## Formation energy, density, effective electron mass and minimum direct gap in a set of crystals that contain indium

We calculated the formation energy, density, effective electron mass and minimum direct gap of 8 crystals that contain indium with SCAN+rVV10, using VASP, and the results are collected in the table.

| crystal | structure | formation energy (eV/atom) | density (g/cm³) | electron mass (mₑ) | minimum direct gap (eV) |
|---|---|---|---|---|---|
| ScInSeS | R3m | −1.426 | 4.629 | 0.528 | 1.669 |
| AlGaInP3 | P3m1 | −0.471 | 3.857 | 0.148 | 1.457 |
| InBiS3 | R3m | −0.543 | 5.811 | 0.246 | 1.376 |
| MgGaInS4 | R3m | −0.957 | 3.749 | 0.224 | 1.376 |
| InB4Sb4P | I-4 | 0.324 | 5.947 | 0.342 | 1.315 |
| In3AsP2 | P-4m2 | −0.304 | 5.078 | 0.044 | 0.617 |
| AlGaIn4N6 | P3m1 | −0.395 | 6.380 | 0.079 | 0.542 |
| LiIn3Sb2Te2 | P-4m2 | −0.414 | 5.274 | 0.046 | 0.383 |

No crystal in the table exceeds ScInSeS in effective electron mass, which reaches 0.528 mₑ there, and none falls below In3AsP2, at 0.044 mₑ. There is a tendency here: where the minimum direct gap is larger, the effective electron mass is mostly larger as well. The tendency does not always hold. For AlGaInP3 the minimum direct gap is 1.457 eV, for InB4Sb4P it is 1.315 eV. The effective electron mass of AlGaInP3 is 0.148 mₑ, which is smaller than the 0.342 mₑ of InB4Sb4P. Averaged over the 3 crystals that contain sulfur, the effective electron mass comes to 0.333 mₑ. For the remaining crystals the mean is 0.132 mₑ.